This entry covers 14 films that contain gallium. Their electron affinity, minimum direct gap and ionisation energy were calculated with PBE, using GPAW 26.7.0.

<table>
<tr><th>crystal</th><th>crystal structure</th><th>film</th><th>electron affinity (eV)</th><th>minimum direct gap (eV)</th><th>ionisation energy (eV)</th></tr>
<tr><td>LiGaS2(11-20)</td><td>R3m</td><td>5.4 Å</td><td>3.765</td><td>2.417</td><td>6.1</td></tr>
<tr><td>AlGa3S6(010)</td><td>Cm</td><td>3.7 Å</td><td>4.298</td><td>1.340</td><td>5.6</td></tr>
<tr><td>GaAlP2(11-20)</td><td>R3m</td><td>7.8 Å</td><td>4.115</td><td>1.739</td><td>5.5</td></tr>
<tr><td>Ga2Se3(010)</td><td>–</td><td>12 Å, Se at the surface</td><td>4.153</td><td>1.294</td><td>5.4</td></tr>
<tr><td>AlGaAg2O4(11-20)</td><td>P-3m1</td><td>7.4 Å</td><td>4.375</td><td>0.985</td><td>5.4</td></tr>
<tr><td>GaAs(10-10)</td><td>wurtzite</td><td>3.5 Å</td><td>3.643</td><td>1.799</td><td>5.3</td></tr>
<tr><td>GaAuTeS(11-20)</td><td>R3m</td><td>8.5 Å</td><td>4.153</td><td>1.138</td><td>5.3</td></tr>
<tr><td>Ga4TeSe5(010)</td><td>–</td><td>12 Å, Te at the surface</td><td>4.052</td><td>1.242</td><td>5.2</td></tr>
<tr><td>GaInAs2(11-20)</td><td>R3m</td><td>4.2 Å</td><td>3.662</td><td>1.727</td><td>5.2</td></tr>
<tr><td>Al2Ga2SbP2N(11-20)</td><td>–</td><td>8 Å, N at the surface</td><td>3.889</td><td>1.317</td><td>5.2</td></tr>
<tr><td>Al2GaAs3(100)</td><td>Imm2</td><td>10.2 Å</td><td>4.359</td><td>1.255</td><td>5.2</td></tr>
<tr><td>Ga2InAs3(010)</td><td>Imm2</td><td>12.5 Å</td><td>4.210</td><td>0.692</td><td>4.9</td></tr>
<tr><td>Ga2InSb2As(11-20)</td><td>P3m1</td><td>6.6 Å</td><td>4.430</td><td>0.609</td><td>4.8</td></tr>
<tr><td>GaSb(110)</td><td>–</td><td>11 Å, Sb at the surface</td><td>4.063</td><td>0.660</td><td>4.5</td></tr>
</table>

A higher ionisation energy usually goes with a larger minimum direct gap here. This is a tendency, not a strict rule. Compare AlGaAg2O4(11-20) with GaInAs2(11-20). The ionisation energy of AlGaAg2O4(11-20) is higher, at 5.4 eV versus 5.2 eV. Its minimum direct gap, at 0.985 eV versus 1.727 eV, is smaller all the same. Likewise, AlGa3S6(010) has a higher ionisation energy than GaAs(10-10), at 5.6 eV compared with 5.3 eV. Its minimum direct gap of 1.340 eV is nevertheless smaller than the 1.799 eV of GaAs(10-10). LiGaS2(11-20) has the highest ionisation energy in the table, at 6.1 eV. GaSb(110) has the lowest, at 4.5 eV.